### Computed elastic constant C33, mean nearest-neighbour distance and maximum zone-centre phonon frequency without LO shift in crystals that contain yttrium

The table below lists the elastic constant C33, mean nearest-neighbour distance and maximum zone-centre phonon frequency without LO shift of 16 crystals that contain yttrium, which I calculated with MACE-MPA-0+D3(BJ) in MACE 0.3.16.

```
crystal    structure  C33 (GPa)  mean nearest-neighbour distance (Å)  max. phonon at Γ, no LO shift (cm⁻¹)
Y2GaInSe6      P-6m2       78.6                                2.651                                 228.2
Y2Te2S          R-3m       39.9                                2.927                                 232.8
Y2GaInS6       P-6m2      100.0                                2.514                                 361.3
LiYO2       I4_1/amd       60.8                                2.246                                 473.3
YGaCO         P6_3mc      242.2                                2.054                                 498.6
YSiTe3         P-31m       24.7                                2.600                                 498.7
YSc2In2N5       R-3m      268.0                                2.308                                 551.4
YGaN2          P-4m2      110.8                                2.073                                 576.2
YSc2InN4         R3m      324.3                                2.300                                 593.2
Y3GaO6            R3      181.4                                2.104                                 596.8
YSc3InN5         R3m      330.1                                2.280                                 604.8
YSc2N3         P-3m1      403.4                                2.294                                 645.2
YAl3O6           R-3      309.4                                1.897                                 684.6
YAlO3            R32      238.1                                2.014                                 691.7
LaYScAlO6         R3      262.3                                2.012                                 700.6
Y2AlGaO6         R-3      322.0                                1.972                                 741.5
```

Where the maximum zone-centre phonon frequency without LO shift is higher, the elastic constant C33 is mostly higher as well. Compare YAlO3 and YSc2InN4. The maximum zone-centre phonon frequency without LO shift is 691.7 cm⁻¹ for YAlO3 and 593.2 cm⁻¹ for YSc2InN4, the elastic constant C33 238.1 GPa and 324.3 GPa. Here the crystal with the higher maximum zone-centre phonon frequency without LO shift has the lower elastic constant C33, contrary to the trend. Likewise, LaYScAlO6 has a higher maximum zone-centre phonon frequency without LO shift than YSc3InN5, at 700.6 cm⁻¹ compared with 604.8 cm⁻¹, while its elastic constant C33, 262.3 GPa, is lower than that of YSc3InN5, which is 330.1 GPa. Of the crystals in the table, YSc2N3 has the highest elastic constant C33 (403.4 GPa) and YSiTe3 the lowest (24.7 GPa). With 498.6 cm⁻¹ and 498.7 cm⁻¹, YGaCO and YSiTe3 are almost equal in maximum zone-centre phonon frequency without LO shift. Their elastic constant C33, however, is 242.2 GPa and 24.7 GPa.